**Calculated minimum optical phonon frequency and volume per atom for crystals of space group R-3m that contain oxygen**

For 9 crystals of space group R-3m that contain oxygen the calculated minimum optical phonon frequency and volume per atom are given below. The calculations used PET-OMAD-S and were run in UPET.

```
crystal     min. optical phonon at Γ (cm⁻¹)  volume per atom (Å³)
LiVO2                                   273                   8.2
LiInO2                                  123                  10.9
LuOF                                     99                  12.7
SrHgO2                                   92                  19.8
Cu2O                                     91                  21.3
LaAgO2                                   83                  18.9
Mg2GaIn3O8                               83                  12.2
InAgO2                                   80                  14.7
Ba2CuClO2                                42                  24.5
```

The highest minimum optical phonon frequency in the table belongs to LiVO2 (273 cm⁻¹), the lowest to Ba2CuClO2 (42 cm⁻¹). On the whole, the minimum optical phonon frequency falls as the volume per atom rises: where the volume per atom is larger, the minimum optical phonon frequency is mostly lower. Cu2O and InAgO2 go against this tendency. Cu2O has the larger volume per atom (21.3 Å³ against 14.7 Å³), yet its minimum optical phonon frequency is higher (91 cm⁻¹ against 80 cm⁻¹). SrHgO2 likewise does not follow the pattern when set beside Mg2GaIn3O8. With 19.8 Å³ against 12.2 Å³, its volume per atom is larger, while its minimum optical phonon frequency is higher: 92 cm⁻¹ for SrHgO2 and 83 cm⁻¹ for Mg2GaIn3O8.